Calculated longitudinal speed of sound and maximum zone-centre phonon frequency without LO shift of crystals of three elements

This table gives the longitudinal speed of sound and maximum zone-centre phonon frequency without LO shift of 12 crystals of three elements, as obtained from SevenNet-0 calculations carried out in SevenNet. Unlike the other columns, the mean atomic mass does not come from the calculations but simply from the formula.

| crystal | mean atomic mass (u) | longitudinal speed of sound (km/s) | max. phonon at Γ, no LO shift (cm⁻¹) |
|---|---|---|---|
| Ti3CrN4 (C2/m) | 31.45 | 8.190 | 545 |
| GaBP2 (P-4m2) | 35.62 | 6.125 | 563 |
| Nb3RuO8 (R-3) | 42.32 | 6.933 | 516 |
| GeSn2N4 (Pm) | 52.30 | 5.093 | 763 |
| Nb6PC5 (P-31m) | 54.04 | 6.216 | 643 |
| Mg6TeSe5 (P3m1) | 55.69 | 4.460 | 291 |
| Si7Ge4Pb (Cm) | 57.86 | 4.761 | 411 |
| TiAl2Ir (I-4m2) | 73.51 | 4.834 | 293 |
| AlRhRu (Pmmm) | 76.99 | 5.651 | 401 |
| In5AsP4 (Imm2) | 77.29 | 4.360 | 326 |
| ZrHf3N4 (P-6m2) | 85.34 | 5.853 | 630 |
| Fe2NiPt (R-3m) | 91.37 | 4.595 | 312 |

The maximum zone-centre phonon frequency without LO shift ranges from 291 cm⁻¹ for Mg6TeSe5 to 763 cm⁻¹ for GeSn2N4. In most cases, a higher longitudinal speed of sound goes together with a higher maximum zone-centre phonon frequency without LO shift.

The trend does not hold for Nb3RuO8 and GeSn2N4. Although Nb3RuO8 has the higher longitudinal speed of sound of the two (6.933 km/s against 5.093 km/s), its maximum zone-centre phonon frequency without LO shift is lower than that of GeSn2N4 (516 cm⁻¹ against 763 cm⁻¹). For the 3 crystals that contain nitrogen, the mean maximum zone-centre phonon frequency without LO shift comes to 646 cm⁻¹. The other crystals give a mean of 417 cm⁻¹.